Films with (111) faces that contain cobalt and their calculated mean nearest-neighbour distance and maximum atomic spin moment

These 12 films with (111) faces that contain cobalt are listed with their mean nearest-neighbour distance and maximum atomic spin moment, which we calculated with PBEsol in Quantum ESPRESSO.

```
crystal,crystal structure,film,mean nearest-neighbour distance (Å),max. spin moment of an atom (μB)
Cr6Co(111),–,"11 Å, Co at the surface",2.347,1.23
FeCo3(111),Cu3Au type,4.0 Å,2.394,2.66
CoAu(111),–,"8 Å, Au at the surface",2.405,1.73
AlCo3(111),Cu3Au type,8.1 Å,2.415,1.60
Co(111),fcc,16.0 Å,2.419,1.81
Fe2Co3Ni3(111),–,"8 Å, Co at the surface",2.425,2.78
FeCo(111),–,"8 Å, Fe at the surface",2.439,2.42
TiCo3(111),Cu3Au type,8.2 Å,2.455,1.35
Mn2Co3Ni3(111),–,"8 Å, Co at the surface",2.455,3.19
CoPd(111),–,"9 Å, Co at the surface",2.536,2.10
Co2Rh3(111),–,"11 Å, Co at the surface",2.540,2.02
Co2Ru3(111),–,"11 Å, Co at the surface",2.542,1.78
```

Knowing the mean nearest-neighbour distance here tells you little about the maximum atomic spin moment. The largest maximum atomic spin moment belongs to Mn2Co3Ni3(111), at 3.19 μB, and the smallest maximum atomic spin moment to Cr6Co(111), at 1.23 μB.